**Density of states near the Fermi level, surface energy and work function of films that contain silicon**

The numbers in this table are calculated, not measured: density of states near the Fermi level, surface energy and work function for 12 films that contain silicon, from r2SCAN runs in GPAW.

| crystal | crystal structure | film | DOS within 0.2 eV of the Fermi level (states/eV per atom) | surface energy (J/m²) | work function (eV) |
|---|---|---|---|---|---|
| SrSi2(110) | I4_1/amd | 4.7 Å | 0.36 | 0.7 | 2.9 |
| NiSi(110) | P2_13 | 9.5 Å | 0.37 | 1.0 | 4.8 |
| CaSi2(11-20) | R-3m | 5.7 Å | 0.40 | 1.1 | 2.6 |
| TiCoSi4(010) | Amm2 | 6.9 Å | 0.38 | 1.3 | 4.6 |
| MgIr2Si(110) | Heusler | 6.3 Å | 0.52 | 1.5 | 4.4 |
| Pd2SiGe(010) | Pmc2_1 | 18.5 Å | 0.36 | 1.6 | 4.3 |
| NbSiC2(11-20) | R3m | 4.8 Å | 0.23 | 1.9 | 4.2 |
| TaAlSiC(11-20) | R3m | 4.5 Å | 0.40 | 2.0 | 4.1 |
| W2MoSi4Ge2(010) | C2/m | 4.6 Å | 0.52 | 2.0 | 4.7 |
| Co3Ni2Si10(100) | C2/m | 10.9 Å | 0.35 | 2.1 | 5.0 |
| HfMo2Si6(001) | C222 | 19.5 Å | 0.33 | 2.1 | 4.1 |
| TaWSi(010) | Ima2 | 12.0 Å | 0.64 | 3.2 | 3.9 |

Sorting by work function leaves the density of states near the Fermi level column without any clear trend.